## Calculated substitution energy and distance to the site's neighbours for antimony-doped crystals

For this table we calculated the substitution energy and distance to the site's neighbours of 9 antimony-doped crystals, using optB88-vdW as implemented in CP2K 2026.2.

| crystal | crystal structure | defect | substitution energy (eV) | mean distance to neighbours (Å) |
|---|---|---|---|---|
| Si5Ge | C2/m | Sb-doped, cell of 24 atoms | 1.19 | 2.60 |
| HfTiSn2S8 | Cm | Sb-doped, cell of 24 atoms | 0.40 | 2.64 |
| PtSnSe4 | P-3m1 | Sb-doped, cell of 24 atoms | 0.60 | 2.83 |
| Cd3Hg2Te3Se2 | R3m | Sb-doped, cell of 30 atoms | 1.61 | 2.80 |
| TaWTe2Se2 | P3m1 | Sb-doped, cell of 24 atoms | 1.82 | 2.77 |
| ReSnS4 | P-6m2 | Sb-doped, cell of 24 atoms | 0.62 | 2.83 |
| Cs2TeI6 | Fm-3m | Sb-doped, cell of 36 atoms | -0.32 | 3.00 |
| SnC | wurtzite | Sb-doped, cell of 36 atoms | 2.02 | 2.24 |
| GeSn | P3m1 | Sb-doped, cell of 24 atoms | 0.08 | 2.81 |

- There is a general trend in the table for the substitution energy to be lower where the distance to the site's neighbours is larger.
- The trend does not hold for Sb-doped Cd3Hg2Te3Se2 and Sb-doped HfTiSn2S8. Sb-doped Cd3Hg2Te3Se2 has a larger distance to the site's neighbours than Sb-doped HfTiSn2S8 (2.80 Å and 2.64 Å). Its substitution energy of 1.61 eV is still higher than the 0.40 eV of Sb-doped HfTiSn2S8.
- At the upper end of the substitution energy range is Sb-doped SnC, with 2.02 eV. At the lower end is Sb-doped Cs2TeI6, with -0.32 eV.